On the density and Fermi velocity of crystals of space group R-3m

Calculations with revTPSS in VASP 6.6.1 yield the density and Fermi velocity of 9 crystals of space group R-3m, which the table collects.

```
crystal	density (g/cm³)	mean Fermi velocity (×10⁵ m/s)
Si3C	2.622	6.956
Si3Sn	3.398	8.063
CdGeN2	5.424	2.588
GeSn	5.438	5.416
CdSnAs2	7.043	7.540
ZrTaC2	10.336	7.255
NiRu	11.049	3.743
TlBi	11.443	9.802
RhRu	12.472	6.178
```

With 9.802 ×10⁵ m/s, TlBi has the highest Fermi velocity of all, while the Fermi velocity of CdGeN2, 2.588 ×10⁵ m/s, is the lowest in the table. The table shows no clear relation between density and Fermi velocity.